The table gives the minimum direct gap, ionisation energy and electron affinity of 8 films with (11-20) faces that contain tin, all of which I computed at the PBEsol level using Quantum ESPRESSO.

```
crystal              crystal structure                    film  minimum direct gap (eV)  ionisation energy (eV)  electron affinity (eV)
MgSnCS(11-20)                      R3m                   3.8 Å                      1.0                    5.27                    4.40
Mg5Zn3Sn2O10(11-20)                  –  8 Å, Sn at the surface                      2.6                    5.12                    2.69
SiSn(11-20)                       P3m1         4.2 Å, H-capped                      1.9                    4.96                    3.08
ZnSnTe3(11-20)                     R3m                   4.2 Å                      1.0                    4.94                    4.07
Sn2TeSe(11-20)                    R-3m                   4.3 Å                      1.1                    4.77                    3.75
SnPbSe2(11-20)                    R-3m                   4.3 Å                      1.4                    4.67                    3.45
GeSnTeSe(11-20)                    R3m                   8.4 Å                      0.7                    4.67                    4.10
SnPb4TeS4(11-20)                   R3m                   4.2 Å                      1.4                    4.64                    3.24
```

- At the upper end of the minimum direct gap values lies Mg5Zn3Sn2O10(11-20) with 2.6 eV. At the lower end lies GeSnTeSe(11-20) with 0.7 eV.
- In general, the electron affinity is smaller where the minimum direct gap is larger, although the trend is not strict.
- Compare MgSnCS(11-20) and GeSnTeSe(11-20). The minimum direct gap of MgSnCS(11-20) is larger (1.0 eV against 0.7 eV), but its electron affinity is larger (4.40 eV against 4.10 eV), contrary to the tendency.
- I find a mean minimum direct gap of 1.1 eV for the 4 crystals that contain tellurium, and of 1.7 eV for all others.